For this table we calculated the density, volume per atom, density of states near the Fermi level and formation energy of 16 crystals of space group P3m1, using vdW-DF-cx as implemented in SIESTA.

| crystal | density (g/cm³) | volume per atom (Å³) | DOS within 0.2 eV of the Fermi level (states/eV per atom) | formation energy (eV/atom) |
|---|---|---|---|---|
| BiPTe | 7.249 | 28.06 | 0.1 | 0.07 |
| Ga2InBi2Sb | 6.508 | 33.77 | 0.1 | 0.01 |
| Ga2In2BiAs3 | 5.836 | 28.56 | 0.1 | -0.10 |
| Al3SbN2 | 4.113 | 15.52 | 0.2 | -0.91 |
| GeSn4C | 5.703 | 27.15 | 0.2 | 0.52 |
| GePb4C3 | 8.752 | 22.23 | 0.3 | 1.30 |
| TiMo3CN3 | 8.146 | 9.93 | 0.3 | -1.03 |
| In2Au3SnBi3 | 10.787 | 26.79 | 0.4 | -0.03 |
| NbMo2Te4Se2 | 7.115 | 24.72 | 0.5 | -0.45 |
| HfTi2MoN4 | 8.760 | 10.10 | 0.6 | -1.69 |
| MgCuSeS | 3.718 | 22.21 | 0.6 | -0.69 |
| TaWN | 16.418 | 12.77 | 0.6 | -0.59 |
| Zr2Mo3Sn2C3 | 6.880 | 17.95 | 0.7 | 0.48 |
| ZrMoCN | 7.730 | 11.45 | 0.7 | -0.70 |
| NbWTe3S | 8.041 | 23.80 | 0.7 | -0.38 |
| TaNbTe3S | 7.676 | 24.83 | 1.1 | -0.57 |

The largest volume per atom in this set belongs to Ga2InBi2Sb (33.77 Å³). The smallest belongs to TiMo3CN3 (9.93 Å³). Looking at volume per atom and formation energy side by side, most crystals with a larger volume per atom also show a higher formation energy. The trend does not hold for Ga2In2BiAs3 and GePb4C3. Ga2In2BiAs3 has a larger volume per atom than GePb4C3 (28.56 Å³ and 22.23 Å³). Its formation energy of -0.10 eV/atom is still lower than the 1.30 eV/atom of GePb4C3. Grouping the rows helps here: the crystals that contain nitrogen, 5 in all, have a mean volume per atom of 11.95 Å³, and the others have a mean of 25.46 Å³. For GePb4C3 and MgCuSeS the volume per atom is almost the same (22.23 Å³ versus 22.21 Å³), yet the formation energy of GePb4C3 is 1.30 eV/atom and that of MgCuSeS is -0.69 eV/atom.